The table lists the defect formation energy and maximum shift of a host atom of 12 point defects in crystals that contain phosphorus, calculated with PET-OMat-S in UPET.

| crystal | crystal structure | defect | defect formation energy (eV) | max. shift of a host atom (Å) |
|---|---|---|---|---|
| GaInAsP | Pmm2 | Ga-on-As antisite (next to 4 Ga), cell of 24 atoms | 1.899 | 0.04 |
| AlPt5P | P4/mmm | Pt-on-Al antisite, cell of 28 atoms | 3.037 | 0.06 |
| Al3As2P | P3m1 | As-on-P antisite, cell of 24 atoms | 0.255 | 0.07 |
| RuP4 | P-1 | Ru-on-P antisite (site 1 of 6), cell of 30 atoms | 4.326 | 0.13 |
| GaIn2P3 | I-4m2 | Ga-on-In antisite, −1% biaxial strain in the (001) plane, cell of 30 atoms | -0.433 | 0.15 |
| AlInSbP | Pmm2 | In-on-Al antisite, cell of 32 atoms | 0.380 | 0.16 |
| In4SbAs2P | Cmmm | P-on-In antisite (next to 2 As, 2 P and 2 Sb), cell of 32 atoms | 0.332 | 0.32 |
| AlInP2 | R3m | H interstitial, cell of 29 atoms | 1.141 | 0.67 |
| Cu3PS4 | Pmn2_1 | P interstitial, cell of 33 atoms | 1.928 | 0.96 |
| Al3Ga2Sb4P | R3m | Sb vacancy (next to 1 Al and 3 Ga), cell of 29 atoms | 2.550 | 0.99 |
| In6AsP5 | C222 | P interstitial, cell of 25 atoms | 2.495 | 1.17 |
| GaBP2 | P3m1 | B vacancy, cell of 35 atoms | 0.672 | 1.77 |

The data gave no indication that the defect formation energy and the maximum shift of a host atom were related. The crystals the Ga-on-As antisite in GaInAsP and the P interstitial in Cu3PS4 had nearly the same defect formation energy (1.899 eV and 1.928 eV) but clearly different values of maximum shift of a host atom (0.04 Å and 0.96 Å). The maximum shift of a host atom ranged from 0.04 Å for the Ga-on-As antisite in GaInAsP to 1.77 Å for the B vacancy in GaBP2.

The defects were treated as neutral. Their energies were taken relative to the pure elements as the reservoir for added or removed atoms.